# Density and maximum zone-centre phonon frequency without LO shift of crystals of three elements: calculated values

Below, 15 crystals of three elements are listed together with their density and maximum zone-centre phonon frequency without LO shift, which were obtained from SevenNet-0 calculations in SevenNet. The values of mean atomic mass were obtained from the formula, not from the calculations.

| crystal | structure | density (g/cm³) | max. phonon at Γ, no LO shift (cm⁻¹) | mean atomic mass (u) |
|---|---|---|---|---|
| TaW2Mo2 | I4/mmm | 14.832 | 185 | 148 |
| CdPb5Se6 | C2/m | 7.754 | 145 | 135 |
| AuPtSn8 | C222 | 8.694 | 134 | 134 |
| BaLiBi | P-62m | 5.525 | 196 | 118 |
| Hf2PC | P-3m1 | 10.877 | 501 | 100 |
| Fe2NiPt | Cmmm | 12.064 | 223 | 91 |
| Zr3AlIn2 | P4/mmm | 6.861 | 276 | 88 |
| NiPdGe2 | Pmn2_1 | 8.556 | 229 | 78 |
| TiTaCo6 | P4/mmm | 10.223 | 231 | 73 |
| In2CS | R3m | 5.432 | 580 | 68 |
| Fe2NiRu | P4/mmm | 9.020 | 243 | 68 |
| SiPbC2 | R3m | 7.442 | 694 | 65 |
| In3BN4 | P3m1 | 6.227 | 1126 | 51 |
| ScTaO4 | Pc | 7.166 | 771 | 48 |
| NbAl3O7 | Cmmm | 3.960 | 1010 | 26 |

Of all entries, In3BN4 has the highest maximum zone-centre phonon frequency without LO shift, at 1126 cm⁻¹, while AuPtSn8 has the lowest, at 134 cm⁻¹. Where the maximum zone-centre phonon frequency without LO shift is higher, the mean atomic mass is mostly lower. One exception is given by Hf2PC, whose maximum zone-centre phonon frequency without LO shift (501 cm⁻¹) is higher than that of NiPdGe2 (229 cm⁻¹) while its mean atomic mass (100 u) is higher than that of NiPdGe2 (78 u). A deviation of the same kind is observed for TaW2Mo2 relative to AuPtSn8. The maximum zone-centre phonon frequency without LO shift of TaW2Mo2 is higher, at 185 cm⁻¹ against 134 cm⁻¹, but a higher mean atomic mass is obtained for it (148 u against 134 u).